Mean nearest-neighbour distance and effective electron mass, calculated with PBEsol in VASP, for 9 crystals that contain bismuth. Values are below. These calculations do not show whether all of these crystals can be made. Some exist only on paper.

| crystal | structure | mean nearest-neighbour distance (Å) | electron mass (mₑ) |
|---|---|---|---|
| NaBiTe2 | I4_1/amd | 3.111 | 0.060 |
| Ca8Bi4SO | Cmmm | 2.709 | 0.232 |
| Ge2Bi2Se5 | Cm | 2.658 | 0.133 |
| Cd2Bi2S4IBr | Cm | 2.650 | 0.297 |
| BaNaTiBiO6 | F-43m | 2.154 | 0.348 |
| SnPbBi2O6 | Pmm2 | 2.140 | 0.569 |
| NbPb2BiO6 | Pmm2 | 2.078 | 0.542 |
| NaBiF6 | Fm-3m | 2.048 | 1.058 |
| La3Sc2Al2BiO12 | P-4 | 2.026 | 0.649 |

Largest value of mean nearest-neighbour distance is for NaBiTe2 (3.111 Å). Smallest is for La3Sc2Al2BiO12 (2.026 Å). Trend: larger mean nearest-neighbour distance, smaller effective electron mass. It holds for most rows, not all. One case that does not fit: Ca8Bi4SO against Ge2Bi2Se5. The mean nearest-neighbour distance of Ca8Bi4SO is larger (2.709 Å against 2.658 Å). Its effective electron mass is larger (0.232 mₑ against 0.133 mₑ). Similar mean nearest-neighbour distance, different effective electron mass: NaBiF6 (2.048 Å, 1.058 mₑ) and La3Sc2Al2BiO12 (2.026 Å, 0.649 mₑ).